The minimum direct gaps of 18 crystals of four elements were calculated with GPAW at the GLLB-SC level and are collected in the table. All structures were relaxed with PBEsol before these calculations. Note on the columns: the mean atomic mass is taken from the formula, not calculated.

```
crystal,structure,mean atomic mass (u),minimum direct gap (eV)
Zn4TeSe2S,Pmm2,72,2.0
Al2InAs2P,P3m1,58,2.0
Mg2ZnCdO4,Pm,36,3.6
Mg6TeSeS4,R3,40,5.1
MgZn2Te2Se,Imm2,82,2.2
Ba2ZrTiO6,Amm2,51,5.3
Cs2YAgCl6,Fm-3m,68,7.0
Ga2CuAgSe4,I-4,78,1.0
ZrTiSn2O6,P4/mmm,47,2.4
AlGaAsP,P3m1,51,2.1
MgPb4SeS4,Cm,106,1.6
ZnAlGaO4,Imma,32,5.6
SnPbTeS,R3m,121,0.4
Si2As3PO14,P1,27,5.1
SnPbTeSe,R3m,133,0.4
BaZnSO,Cmcm,63,4.3
SnPb2Te2Se,P-3m1,145,0.6
AlGa5In2N8,Cm,45,2.3
```

In most cases a crystal with a larger minimum direct gap has a lower mean atomic mass. One exception is Cs2YAgCl6, whose minimum direct gap of 7.0 eV is larger than the 3.6 eV of Mg2ZnCdO4, whilst its mean atomic mass, 68 u, is higher than 36 u. Splitting the table, the 4 crystals that contain lead give a mean minimum direct gap of 0.8 eV, the remainder 3.6 eV.